Calculated volume per atom and Fermi velocity for crystals that contain aluminium

The table lists the volume per atom and Fermi velocity of 11 crystals that contain aluminium, calculated with PBEsol in VASP.

| crystal | volume per atom (Å³) | mean Fermi velocity (×10⁵ m/s) |
|---|---|---|
| VAlN2 (P-4m2) | 10.825 | 1.84 |
| Ti3Al (I4/mmm) | 16.161 | 2.14 |
| Ti2AlRh (P4/mmm) | 14.800 | 3.29 |
| TaAl2Co (P4/mmm) | 14.063 | 3.65 |
| AlCoRh (Pmmm) | 15.508 | 3.86 |
| Al2FeIr (Heusler) | 12.487 | 3.94 |
| CrAl3 (Cu3Au type) | 14.451 | 5.57 |
| AlSb (P6_3/mmc) | 28.047 | 5.70 |
| ZrAlN2 (R-3m) | 10.142 | 6.83 |
| ZnAlC (half-Heusler) | 12.034 | 7.04 |
| AlSi (Cmmm) | 15.386 | 13.76 |

Across the table, the volume per atom says little about the Fermi velocity. AlSb has the largest volume per atom, 28.047 Å³, while ZrAlN2 has the smallest, 10.142 Å³.